Using the unnamed code at the PBEsol level, the mean nearest-neighbour distance and band gap were computed for 11 films with (11-20) faces that contain sulfur, and the table below reports them.

```
crystal             crystal structure                     film  mean nearest-neighbour distance (Å)  band gap (eV)
NbS(11-20)                  NiAs type                    4.9 Å                                2.421           0.00
Zn2Cd3Se2S3(11-20)                R3m                    4.0 Å                                2.363           2.20
CsCrS2(11-20)                    R-3m                    5.5 Å                                2.545           0.00
Zn5Te2Se2S(11-20)                 R3m                    6.1 Å                                2.416           1.76
Pb3TeSeS(11-20)                  P3m1                    4.3 Å                                2.787           1.52
Zn4SeS3(11-20)                   P3m1                    5.7 Å                                2.280           2.66
Ti2SeS(11-20)                   P-6m2                    8.2 Å                                2.402           0.00
Zn2CdSe2S(11-20)                 P3m1                    4.0 Å                                2.341           2.27
Ca2SF2(11-20)                       –  10 Å, Ca at the surface                                2.367           3.11
Cd4As2S(11-20)                   P3m1                    6.7 Å                                2.502           1.03
Zn3Hg2SeS4(11-20)                 R3m                    4.0 Å                                2.310           1.94
```

Although the mean nearest-neighbour distance of NbS(11-20) (2.421 Å) is close to that of Zn5Te2Se2S(11-20) (2.416 Å), their band gap differs clearly, at 0.00 eV against 1.76 eV. In general, a larger mean nearest-neighbour distance goes along with a smaller band gap in these crystals, with some exceptions. The tendency does not hold for Pb3TeSeS(11-20) and NbS(11-20). Here the crystal with the larger mean nearest-neighbour distance is Pb3TeSeS(11-20) (2.787 Å against 2.421 Å), but the band gap of Pb3TeSeS(11-20) (1.52 eV) is larger than that of NbS(11-20) (0.00 eV). Likewise, Ca2SF2(11-20) has a larger mean nearest-neighbour distance than Zn3Hg2SeS4(11-20) (2.367 Å against 2.310 Å), and still the band gap of Ca2SF2(11-20) is larger, with 3.11 eV compared with 1.94 eV.